Crystals that contain magnesium, computed volume per atom, density and band gap

Calculated volume per atom, density and band gap for 7 crystals that contain magnesium follow. Method: r2SCAN+rVV10, program: VASP.

```
crystal     structure  volume per atom (Å³)  density (g/cm³)  band gap (eV)
Mg8Se5S3       I4/mmm                 19.16            3.712            2.6
Mg3GeO4            Cm                 10.55            4.121            2.6
MgCdTe2         I-42d                 34.02            4.783            2.1
Mg2ZnSn3O6         Pm                 15.44            5.074            1.3
MgPb2S3          Immm                 23.32            6.347            0.9
MgSnSe2          P4mm                 27.52            4.540            0.6
MgPbSeS            Pm                 24.65            5.769            0.4
```

A higher density generally goes with a smaller band gap, though not in every case. Compare Mg2ZnSn3O6 and MgSnSe2: density is 5.074 g/cm³ and 4.540 g/cm³, band gap is 1.3 eV and 0.6 eV. So Mg2ZnSn3O6 has the higher density but the larger band gap.